# Crystals that contain silver: minimum optical phonon frequency, formation energy and mean nearest-neighbour distance

For 13 crystals that contain silver, the table gives the minimum optical phonon frequency, formation energy and mean nearest-neighbour distance as calculated with PET-OMat-S in UPET 0.3.1.

| crystal | structure | min. optical phonon at Γ (cm⁻¹) | formation energy (eV/atom) | mean nearest-neighbour distance (Å) |
|---|---|---|---|---|
| Co2CuAg | P-6m2 | 61 | 0.336 | 2.56 |
| FeAg3 | Pmm2 | 67 | 0.288 | 2.81 |
| Al3Cu3Ag2 | C2/m | −67 | −0.065 | 2.57 |
| Al5Ag | P2/m | 77 | −0.005 | 2.84 |
| Zn3Ga2Ag3 | Pmm2 | 42 | −0.021 | 2.78 |
| In2CuAgS4 | I-4 | 42 | −0.465 | 2.41 |
| NiCuAg | P3m1 | 80 | 0.171 | 2.56 |
| AlAg3 | Cu3Au type | 87 | −0.065 | 2.89 |
| Ag3Bi2PS6 | P-3m1 | −247 | −0.086 | 2.73 |
| AlAg7 | Fm-3m | 37 | −0.044 | 2.91 |
| Al4Ni3Ag | Cmmm | 98 | −0.490 | 2.55 |
| GaCoAgSb | Pmn2_1 | 19 | 0.062 | 2.53 |
| Al2Cu3Ag3 | Pmm2 | 66 | −0.061 | 2.68 |

The formation energy ranges from −0.490 eV/atom for Al4Ni3Ag to 0.336 eV/atom for Co2CuAg. In this table, mean nearest-neighbour distance and formation energy show no clear relation. We list imaginary phonon frequencies as negative numbers here. Any negative entry shows that the structure is unstable in this form. These results say nothing about whether every crystal here can actually be made. Some exist only on paper.